Change in volume per atom, gap between filled and empty levels and distance to the site's neighbours of sulfur-doped crystals that contain fluorine

For each of 8 sulfur-doped crystals that contain fluorine, the table shows the change in volume per atom, gap between filled and empty levels and distance to the site's neighbours. These are calculated values (PBE, VASP).

```
crystal    crystal structure                                                              defect  change in volume (%)  gap between filled and empty levels (eV)  mean distance to neighbours (Å)
MgF2                P4_2/mnm  S-doped, +1.5% biaxial strain in the (001) plane, cell of 24 atoms                  3.23                                       1.1                           2.3310
MnCoF4                  Cmm2                                           S-doped, cell of 24 atoms                  2.17                                       0.3                           2.1819
CrF3                    R-3c                                           S-doped, cell of 32 atoms                  3.04                                       0.9                           2.1634
CaCuF4                I4/mcm                                           S-doped, cell of 24 atoms                  4.23                                       0.0                           2.1358
Sc2H3F3                  R32                                           S-doped, cell of 32 atoms                 -9.84                                       0.4                           2.1830
CsLaNF                   R3m                                           S-doped, cell of 28 atoms                  4.20                                       0.0                           2.8895
Ca3PbF8                Pm-3m                                           S-doped, cell of 24 atoms                  5.32                                       0.5                           2.8538
BaSrCl2F2               Imma                                           S-doped, cell of 24 atoms                  0.46                                       0.5                           3.2166
```

Knowing the gap between filled and empty levels of a crystal in this table says little about its change in volume per atom.